**Maximum shift of a host atom, outward shift of the neighbours and defect formation energy across point defects in crystals that contain aluminium**

The table below lists the maximum shift of a host atom, outward shift of the neighbours and defect formation energy of 11 point defects in crystals that contain aluminium, all calculated with SevenNet-0 in SevenNet 0.13.0.

```
crystal      crystal structure                                                                  defect  max. shift of a host atom (Å)  mean outward shift of neighbours (Å)  defect formation energy (eV)
AlPtMo6                   Pm-3                                     Pt-on-Al antisite, cell of 32 atoms                          0.023                                   0.0                          0.34
AlIn4Sb3As2                R3m             Sb-on-As antisite (next to 3 Al and 1 In), cell of 30 atoms                          0.130                                   0.1                          0.17
BaLaAl2Si2              P6/mmm                                     Ba-on-La antisite, cell of 36 atoms                          0.148                                   0.1                          1.19
AlIn2As3                 I-4m2                                            In vacancy, cell of 29 atoms                          0.384                                  -0.3                          1.81
AlGa5As6                  P3m1                              Ga vacancy (site 2 of 5), cell of 35 atoms                          0.328                                  -0.3                          2.18
Al4SbAs2P                  I-4                                      Sb-on-P antisite, cell of 32 atoms                          0.227                                   0.2                          1.02
AlAg                    P4/mmm                    Ag vacancy (next to 8 Ag and 4 Al), cell of 23 atoms                          0.076                                   0.0                          0.54
Al2AsP                      Cm                               P vacancy (site 3 of 3), cell of 35 atoms                          0.538                                  -0.3                          3.66
Ti4AlGeC2                P-6m2  Al vacancy, −1.2% biaxial strain in the (0001) plane, cell of 31 atoms                          0.062                                   0.0                          2.14
AlGa5P6                   P3m1                        Ga-on-P antisite (site 2 of 6), cell of 36 atoms                          0.103                                   0.1                          1.45
Al4In2As3P3                 Cm                        P-on-Al antisite (site 3 of 4), cell of 36 atoms                          0.094                                  -0.1                          1.53
```

There is a general tendency for the outward shift of the neighbours to be smaller when the defect formation energy is higher, but it is a tendency, not a strict rule. Compare the Ba-on-La antisite in BaLaAl2Si2 with the Pt-on-Al antisite in AlPtMo6. Although the Ba-on-La antisite in BaLaAl2Si2 has the higher defect formation energy, 1.19 eV against 0.34 eV, its outward shift of the neighbours of 0.1 Å is larger than that of the Pt-on-Al antisite in AlPtMo6, 0.0 Å. The defect energies are for neutral defects, with atoms taken from or given to the pure elements.